Calculated change in volume per atom and substitution energy for aluminium-doped crystals

We start from 12 aluminium-doped crystals. For each of them the table gives the change in volume per atom and substitution energy, calculated at the PBEsol level with the unnamed plane-wave code.

```
crystal       crystal structure                                                             defect  change in volume (%)  substitution energy (eV)
BeSnAs2                   I-42d                                         Al-doped, cell of 32 atoms                -1.537                     -0.23
CoSn2                    I4/mcm                                         Al-doped, cell of 24 atoms                -1.486                     -0.26
Ge3Sn                    Pmn2_1                                         Al-doped, cell of 32 atoms                -1.451                      0.04
ZnHg2Te3                     C2                                         Al-doped, cell of 24 atoms                -1.235                      0.09
La3Co4Sn13                Pm-3n                                         Al-doped, cell of 40 atoms                -0.555                      0.42
Si5Ge4C                     R3m                                         Al-doped, cell of 30 atoms                 0.507                      0.50
TiSiGe                     Fdd2                                         Al-doped, cell of 36 atoms                 0.616                      0.34
CoNi3Si4                     Pm  Al-doped, +2% biaxial strain in the (100) plane, cell of 32 atoms                 1.217                      2.13
Zn2GaCuS4                 I-42m                                         Al-doped, cell of 32 atoms                 1.411                      0.89
Re3MoTe4S4                  R3m                                         Al-doped, cell of 48 atoms                 1.440                      1.44
Mg2Zn2Hg3Te7                 Cm                                         Al-doped, cell of 28 atoms                 1.461                      0.65
VB2                      P6/mmm                                         Al-doped, cell of 24 atoms                 5.636                      4.58
```

- Of the crystals in the table, Al-doped VB2 has the highest substitution energy, 4.58 eV, and Al-doped CoSn2 has the lowest, -0.26 eV.
- Crystals with a larger change in volume per atom mostly have a higher substitution energy as well, although this is a tendency rather than a strict rule.
- A counterexample is found in Al-doped Mg2Zn2Hg3Te7 and Al-doped CoNi3Si4: 1.461 % against 1.217 % in change in volume per atom, so Al-doped Mg2Zn2Hg3Te7 has the larger change in volume per atom, but 0.65 eV against 2.13 eV in substitution energy, so its substitution energy is lower.
- Split the table into the 4 crystals that contain tin and the rest. The mean substitution energy is -0.01 eV in the first group and 1.33 eV in the second.

The defects are neutral, and their energies are for atoms exchanged with the pure elements.